# Computed band gap and volume per atom across crystals of four elements

The band gap and volume per atom of 12 crystals of four elements were computed in VASP at the MS1 level and are listed here. The mean atomic mass comes from the chemical formula, not from the calculations.

\begin{tabular}{lrrrr}
\hline
crystal & structure & mean atomic mass (u) & band gap (eV) & volume per atom (Å³) \\
\hline
MgGa2TeSe3 & P1 & 75.47 & 2.1 & 27.827 \\
Cd2SnPbP4 & I-4 & 84.33 & 0.2 & 26.533 \\
AlGaTeS2 & Cc & 57.69 & 2.4 & 26.486 \\
Be2SiSnSb4 & I-4 & 81.48 & 0.3 & 26.414 \\
Al3GaTe2S4 & Cm & 53.41 & 2.4 & 26.311 \\
La2TaNbS8 & C2 & 67.35 & 0.9 & 23.777 \\
ZrWMoO8 & Cm & 45.36 & 3.2 & 16.991 \\
BaSrSb2O6 & Cm & 56.45 & 0.8 & 15.018 \\
Ba2HfTiO6 & P4/mmm & 59.70 & 2.3 & 13.742 \\
SiGe3N4O2 & P1 & 33.40 & 3.8 & 13.306 \\
AlGa2Ag3O6 & C2/m & 48.84 & 1.1 & 11.785 \\
Sc3GaInN5 & R3m & 38.94 & 1.6 & 11.391 \\
\hline
\end{tabular}

The mean atomic mass and the volume per atom mostly rise together across the table. The tendency fails for Ba2HfTiO6 and Al3GaTe2S4. Although Ba2HfTiO6 has the higher mean atomic mass, 59.70 u against 53.41 u, its volume per atom of 13.742 Å³ is smaller than the 26.311 Å³ of Al3GaTe2S4. Another case runs against the trend. La2TaNbS8 has a higher mean atomic mass than AlGaTeS2, 67.35 u against 57.69 u, but its volume per atom of 23.777 Å³ is smaller than the 26.486 Å³ of AlGaTeS2. A mean volume per atom of 14.168 Å³ holds for the 5 crystals that contain oxygen. The remaining ones average 24.106 Å³. MgGa2TeSe3 has the largest volume per atom, 27.827 Å³, while Sc3GaInN5 has the smallest, 11.391 Å³. Such calculations leave open whether all of these crystals can be made. A few exist only on paper.